The electronic permittivity and minimum optical phonon frequency of 9 crystals that contain germanium fill the table below. None of these numbers is measured. The unnamed code computes them all with r2SCAN.

| crystal | electronic relative permittivity | min. optical phonon at Γ (cm⁻¹) |
|---|---|---|
| ZnGeP2 (I-42d) | 10.553 | 101.6 |
| GeSiC2 (P3m1) | 7.054 | 214.0 |
| Al2Ga2GeO8 (C2/m) | 3.298 | 158.3 |
| CdGeO3 (R-3) | 4.200 | 113.6 |
| ZrGeO4 (I4_1/a) | 4.529 | 169.3 |
| K2Au2GeSe4 (Fddd) | 5.644 | 22.3 |
| BeAg2GeS4 (I-4) | 6.451 | 36.8 |
| ThGeO4 (I4_1/a) | 4.111 | 111.9 |
| La2MgGeO6 (R-3) | 4.383 | 42.5 |

This set of crystals reveals no clear connection between the electronic permittivity and the minimum optical phonon frequency. The 5 crystals that contain oxygen have a mean electronic permittivity of 4.104, while the others average 7.426.